Below are mean nearest-neighbour distance and maximum zone-centre phonon frequency without LO shift for 11 crystals of four elements. They come from calculations with PBEsol, carried out in the unnamed plane-wave code. The mean atomic mass column comes from the formulas, not from the calculations.

```
crystal      structure  mean nearest-neighbour distance (Å)  mean atomic mass (u)  max. phonon at Γ, no LO shift (cm⁻¹)
Al3GaP2N2         P3m1                                2.030                    30                                 684.2
Zr2HfAlN4        I-4m2                                2.134                    55                                 641.2
Ba2BiSbO6          R-3                                2.179                    70                                 656.2
Al2Ga2Sb3As        R3m                                2.576                    79                                 329.8
Ga2AgAsSe2       I-4m2                                2.470                    80                                 265.1
Zn2Pb2SeS3        P3m1                                2.508                    90                                 307.4
LaCd2Ru2B       P4/mmm                                2.451                    96                                 451.7
Rb2SiI5Br         I4mm                                2.878                   101                                 317.6
Cs2SiI5Br         I4mm                                2.898                   112                                 310.6
ZrWTe2Se2         P2/m                                2.641                   115                                 256.1
In2AuBiSe2       I-4m2                                2.666                   132                                 182.8
```

Of all entries, Al3GaP2N2 shows the highest maximum zone-centre phonon frequency without LO shift (684.2 cm⁻¹) and In2AuBiSe2 the lowest (182.8 cm⁻¹). Broadly, a higher mean atomic mass comes with a lower maximum zone-centre phonon frequency without LO shift in this table, although the pattern is not strict. The tendency does not hold for Rb2SiI5Br and Ga2AgAsSe2. Although Rb2SiI5Br has the higher mean atomic mass, 101 u compared with 80 u, its maximum zone-centre phonon frequency without LO shift of 317.6 cm⁻¹ is higher than the 265.1 cm⁻¹ of Ga2AgAsSe2. The 4 crystals that contain selenium have a mean maximum zone-centre phonon frequency without LO shift of 252.9 cm⁻¹, the others one of 484.5 cm⁻¹.